**Densities of states near the Fermi level for a set of crystals of two elements: calculated values**

The table below lists the densities of states near the Fermi level of 9 crystals of two elements, calculated with MS2 in VASP. The crystal structures used in these calculations had previously been relaxed with r2SCAN. The mean atomic mass requires no calculation of the crystal, as it is fixed by the chemical formula.

| crystal | DOS within 0.2 eV of the Fermi level (states/eV per atom) | mean atomic mass (u) |
|---|---|---|
| TiV2 (cubic Laves) | 2.7 | 49.92 |
| NaSb (zinc blende) | 1.9 | 72.38 |
| KN3 (I4/mcm) | 1.7 | 20.28 |
| NaSb (P6_3/mmc) | 0.7 | 72.38 |
| Ti2O3 (R-3c) | 0.4 | 28.75 |
| CaSn3 (Cu3Au type) | 0.3 | 99.05 |
| AlAg (Pm) | 0.3 | 67.43 |
| AlPt (P2_13) | 0.2 | 111.03 |
| Si7C (Amm2) | 0.0 | 26.08 |

The density of states near the Fermi level ranges from 0.0 states/eV per atom for Si7C to 2.7 states/eV per atom for TiV2. Sorting the crystals by mean atomic mass does not bring out any consistent trend in the density of states near the Fermi level.